### Poisson's ratio, bulk modulus, mean nearest-neighbour distance and formation energy across crystals that contain mercury

Each row is one of 8 crystals that contain mercury, with its Poisson's ratio, bulk modulus, mean nearest-neighbour distance and formation energy as calculated with SevenNet-l3i5 in SevenNet 0.13.0.

| crystal | Poisson's ratio | bulk modulus (GPa) | mean nearest-neighbour distance (Å) | formation energy (eV/atom) |
|---|---|---|---|---|
| Zn2Hg2Te3S (Pmm2) | 0.331 | 40.55 | 2.610 | −0.3200 |
| HgGeH6 (Fm-3m) | 0.332 | 50.30 | 1.692 | 0.3219 |
| Cu2HgSiTeSeS2 (Cm) | 0.350 | 55.04 | 2.332 | −0.2759 |
| MgHg2S3 (P3m1) | 0.360 | 48.22 | 2.534 | −0.5468 |
| GaAgHg2S4 (Pmn2_1) | 0.363 | 53.05 | 2.417 | −0.3304 |
| Cu2HgSiO4 (Pmn2_1) | 0.379 | 97.09 | 1.819 | −1.1569 |
| MgZn4HgO6 (Cm) | 0.379 | 114.65 | 2.014 | −1.3867 |
| Ta6HgSn (Pm-3) | 0.410 | 185.54 | 2.727 | 0.0709 |

Of all the crystals here, Ta6HgSn gives the highest bulk modulus, 185.54 GPa, and Zn2Hg2Te3S the lowest bulk modulus, 40.55 GPa. There's a trend here: go to a higher Poisson's ratio and the bulk modulus tends to be higher too. Not every pair fits. With 0.360, MgHg2S3 has a higher Poisson's ratio than HgGeH6 (0.332), and still its bulk modulus of 48.22 GPa is lower than that of HgGeH6, 50.30 GPa. The 4 crystals that contain sulfur have a mean bulk modulus of 49.21 GPa, and the rest a mean of 111.89 GPa.